Here are 9 crystals of three elements. The net spin moment per atom and density of states near the Fermi level in each row come from LDA calculations run in VASP. Structure relaxation was done separately, with PBE.

| crystal | net moment per atom (μB) | DOS within 0.2 eV of the Fermi level (states/eV per atom) |
|---|---|---|
| Mn3Co3Sn2 (Amm2) | 1.223 | 1.363 |
| MnFeGe2 (P2_1) | 0.740 | 0.877 |
| Cr2CuS4 (P2/m) | 0.720 | 0.582 |
| MnFeB (Fmmm) | 0.501 | 1.357 |
| Cr2CuS4 (C2/m) | 0.296 | 0.669 |
| Ni8CN (Fm-3m) | 0.221 | 1.636 |
| CeZnCu (Imm2) | 0.144 | 2.160 |
| Co2CuGe2 (Pmma) | 0.014 | 0.715 |
| CaIrO3 (Cmcm) | 0.000 | 0.738 |

The density of states near the Fermi level ranges from 0.582 states/eV per atom for Cr2CuS4 (P2/m) up to 2.160 states/eV per atom for CeZnCu. Between the net spin moment per atom and the density of states near the Fermi level there is no clear pattern here.